**Data on minimum direct gaps for crystals that contain beryllium**

This table contains calculated minimum direct gaps for 10 crystals that contain beryllium. Method: G0W0@PBEsol. Program: VASP. The calculations used structures previously relaxed with r2SCAN. The mean atomic mass follows directly from the formula of each crystal and is not a result of the calculations. The calculations say nothing about whether all of these crystals can be prepared. Some are purely hypothetical.

```
crystal              minimum direct gap (eV)  mean atomic mass (u)
BeF2 (P3_121)                          13.32                    16
BeF2 (P6_222)                          12.89                    16
BeF2 (fluorite)                        11.01                    16
Be2C (antifluorite)                     5.30                    10
Zn3BeS4 (P3m1)                          3.81                    42
Be2AlCuS4 (I-42m)                       3.42                    30
Be2GaCuS4 (I-42m)                       3.39                    35
Be2InCuS4 (I-42m)                       2.55                    41
CaBe2As2 (P-3m1)                        2.36                    42
BeCu2SiSeS3 (Cm)                        2.19                    42
```

Crystals with a higher mean atomic mass tend to have a smaller minimum direct gap. Against the trend, BeF2 (P3_121), although its mean atomic mass (16 u) is higher than that of Be2C (10 u), has a minimum direct gap of 13.32 eV, which is larger than the 5.30 eV of Be2C.